Calculated maximum shift of a host atom, density of states near the Fermi level and defect formation energy for point defects in crystals that contain niobium

For 18 point defects in crystals that contain niobium we calculated the maximum shift of a host atom, density of states near the Fermi level and defect formation energy with r2SCAN in VASP 6.6.1, and the table collects those values.

| crystal | crystal structure | defect | max. shift of a host atom (Å) | DOS within 0.4 eV of the Fermi level (states/eV per atom) | defect formation energy (eV) |
|---|---|---|---|---|---|
| Ti3NbC2 | Imm2 | Ti vacancy (site 1 of 3), cell of 23 atoms | 0.11 | 0.5 | 4.261 |
| HfNbCN | R3m | B interstitial, cell of 29 atoms | 0.53 | 0.3 | 3.782 |
| NbN | WC type | Nb vacancy, cell of 35 atoms | 0.16 | 0.2 | 3.767 |
| Nb3Te4 | P6_3/m | Te-on-Nb antisite, cell of 28 atoms | 0.38 | 0.4 | 3.559 |
| TaNb3N4 | Cm | Nb vacancy (site 2 of 3), cell of 23 atoms | 0.16 | 0.2 | 3.512 |
| TiNbB4 | P6/mmm | Nb vacancy, cell of 23 atoms | 0.04 | 0.2 | 3.032 |
| Nb3Ga2 | P4/mbm | Nb vacancy (4-fold site), cell of 29 atoms | 0.12 | 0.5 | 2.977 |
| Nb2Mo2Si5Ge3 | Amm2 | Ge vacancy (site 3 of 3), cell of 35 atoms | 0.08 | 0.4 | 2.629 |
| ZrTaNb2N4 | P-6m2 | Zr vacancy, cell of 31 atoms | 0.06 | 0.3 | 1.872 |
| NbB2 | P6/mmm | Nb vacancy, cell of 23 atoms | 0.04 | 0.2 | 1.858 |
| NbAl3 | I4/mmm | Nb-on-Al antisite (site 2 of 2), cell of 36 atoms | 0.05 | 0.3 | 1.473 |
| NbSiC2 | R3m | C vacancy (next to 3 Nb and 1 Si), cell of 27 atoms | 0.48 | 0.3 | 0.829 |
| NbGe3 | Pm-3n | Nb vacancy, cell of 31 atoms | 0.08 | 0.8 | 0.724 |
| Nb6AlGa | Pm-3 | Nb-on-Ga antisite, cell of 32 atoms | 0.04 | 1.1 | 0.439 |
| NbW4 | I4/mmm | W-on-Nb antisite, cell of 25 atoms | 0.02 | 0.4 | 0.238 |
| NbAl10Mo | R-3 | Mo-on-Nb antisite, cell of 48 atoms | 0.03 | 0.2 | 0.029 |
| TaNb2AlW4 | P4/mmm | Ta-on-W antisite, cell of 32 atoms | 0.05 | 0.8 | -0.236 |
| ZrNbF6 | Fm-3m | Zr-on-Nb antisite, cell of 32 atoms | 0.02 | 0.8 | -3.077 |

- The defect formation energy spans from -3.077 eV for the Zr-on-Nb antisite in ZrNbF6 up to 4.261 eV for the Ti vacancy in Ti3NbC2.
- A crystal with a higher defect formation energy here usually also has a larger maximum shift of a host atom, though it isn't a strict rule.
- If you compare the Nb vacancy in TiNbB4 with the C vacancy in NbSiC2, it goes against the trend. The Nb vacancy in TiNbB4 has the higher defect formation energy (3.032 eV against 0.829 eV), and still its maximum shift of a host atom (0.04 Å) is smaller than that of the C vacancy in NbSiC2 (0.48 Å).

So the defects are taken as neutral, and each energy refers to atoms being exchanged with the pure elements.